We calculated the net spin moment per atom, formation energy and volume per atom of 13 crystals that contain oxygen with PBE+U, using VASP 6.6.1, and the results are collected in the table. The mean atomic mass comes straight from the formula and is not an outcome of the calculations.

| crystal | structure | net moment per atom (μB) | formation energy (eV/atom) | mean atomic mass (u) | volume per atom (Å³) |
|---|---|---|---|---|---|
| K2VO3 | Cmcm | 0.17 | -2.28 | 29.52 | 16.28 |
| Rb2V2MnO8 | P4bm | 0.23 | -2.21 | 35.06 | 18.02 |
| Mg2MnCoO5 | Ima2 | 0.00 | -2.20 | 26.94 | 10.61 |
| MnCr8Ni3O16 | Pmm2 | 0.11 | -2.12 | 32.25 | 10.93 |
| K3MnGe2O7 | C2/c | 0.31 | -2.08 | 33.04 | 17.87 |
| Ga2NiO4 | Imma | 0.00 | -2.01 | 37.45 | 10.48 |
| Co3SiO5 | Pmn2_1 | 0.00 | -1.90 | 31.65 | 10.98 |
| FeCuW2O8 | C2/c | 0.42 | -1.87 | 51.26 | 11.63 |
| V2NiTe2O10 | P-1 | 0.13 | -1.86 | 38.38 | 12.30 |
| YCo3PbO7 | Cm | 0.00 | -1.83 | 48.74 | 14.02 |
| K2Mn2O3 | P2_1/c | 0.00 | -1.77 | 33.72 | 16.80 |
| MnAgAsO4 | P-1 | 0.00 | -1.58 | 43.10 | 14.22 |
| CaNi4O6 | Cmcm | 0.55 | -1.49 | 33.71 | 10.17 |

In this set, the net spin moment per atom does not follow the volume per atom in any recognisable way. Among the crystals, 3 contain cobalt. Their mean net spin moment per atom is 0.00 μB, whereas that of the others is 0.19 μB.